Data on crystals with the rock-salt structure: Fermi velocity and lattice parameter a

Listed here are 12 crystals with the rock-salt structure with their Fermi velocity and lattice parameter a. All values were calculated with AM05 in SIESTA.

```
crystal	mean Fermi velocity (×10⁵ m/s)	a (Å)
LaTe	6.82	6.41
ZnTe	6.36	5.64
LaSb	5.38	6.47
HfN	11.31	4.50
LaSe	6.90	6.06
LaS	7.22	5.84
BiSb	6.91	6.33
YSe	8.63	5.72
CrC	2.96	4.03
ScSb	6.91	5.82
VH	3.12	3.91
CdTe	5.67	6.03
```

In this set of crystals, the lattice parameter a does not follow the Fermi velocity in any clear way. Replacing one element by the next heavier member of its group lowers the Fermi velocity each time: LaS 7.22 ×10⁵ m/s, LaSe 6.90 ×10⁵ m/s, LaTe 6.82 ×10⁵ m/s.